## Point defects in crystals that contain silicon and their change in volume per atom and distance to the site's neighbours

We look at the change in volume per atom and distance to the site's neighbours of 9 point defects in crystals that contain silicon. The numbers are calculated, not measured. The method is PET-OMat-S, and the program is UPET.

| crystal | crystal structure | defect | change in volume (%) | mean distance to neighbours (Å) |
|---|---|---|---|---|
| Si5Ge3 | R3m | C-doped, cell of 48 atoms | -2.6 | 2.0846 |
| Si3Ge | Pmma | 25% P | -2.0 | 2.3493 |
| Si3Ge5Sn2 | Imm2 | 10% P | -1.2 | 2.4046 |
| TiSi | Pnma | Ni-doped, cell of 32 atoms | -0.9 | 2.5666 |
| CoRuSi | P-62m | Ni-doped, cell of 27 atoms | -0.8 | 2.4942 |
| Si2Sn | Pm | Bi-doped, cell of 24 atoms | 1.2 | 2.7770 |
| CoNi2Si6 | I4/mmm | As-doped, cell of 36 atoms | 1.3 | 2.3942 |
| MnSi | P2_13 | 6.25% Zn | 1.5 | 2.6351 |
| Ni5Pt3Si8 | Pm | 20% Pd | 2.6 | 2.6457 |

The change in volume per atom is largest for Ni5Pt3Si8 with 20% Pd (2.6 %). It is smallest for C-doped Si5Ge3 (-2.6 %). A larger distance to the site's neighbours usually means a larger change in volume per atom in this table. The link is a tendency, not an exact one. An exception appears with Ni-doped TiSi and As-doped CoNi2Si6. Of the two, Ni-doped TiSi has the larger distance to the site's neighbours: 2.5666 Å versus 2.3942 Å. Its change in volume per atom, however, is smaller: -0.9 % versus 1.3 %.